Bulk modulus and elastic constant C11 of crystals that contain oxygen

I run MACE-MPA-0+D3(BJ) calculations in MACE 0.3.16 for 7 crystals that contain oxygen, and the table shows the resulting bulk modulus and elastic constant C11.

```
crystal                    bulk modulus (GPa)  C11 (GPa)
CaO (rock salt)                         112.9      224.4
YAlGa2O6 (R3)                           171.2      326.6
Sr2ScNbO6 (Fm-3m)                       151.8      300.2
ZrGeO4 (I-4m2)                          171.0      268.5
ZrHfGe2O8 (I-4)                         219.6      400.1
InPO4 (I4_1/amd)                        159.7      234.8
CaZrO3 (cubic perovskite)               167.8      346.1
```

Crystals with a higher bulk modulus mostly have a higher elastic constant C11 as well, though not without exception. Against this tendency, YAlGa2O6 has a higher bulk modulus than CaZrO3 (171.2 GPa against 167.8 GPa) and yet a lower elastic constant C11 (326.6 GPa against 346.1 GPa). Of all the crystals here, ZrHfGe2O8 comes out with the highest elastic constant C11 (400.1 GPa), while CaO has the lowest (224.4 GPa).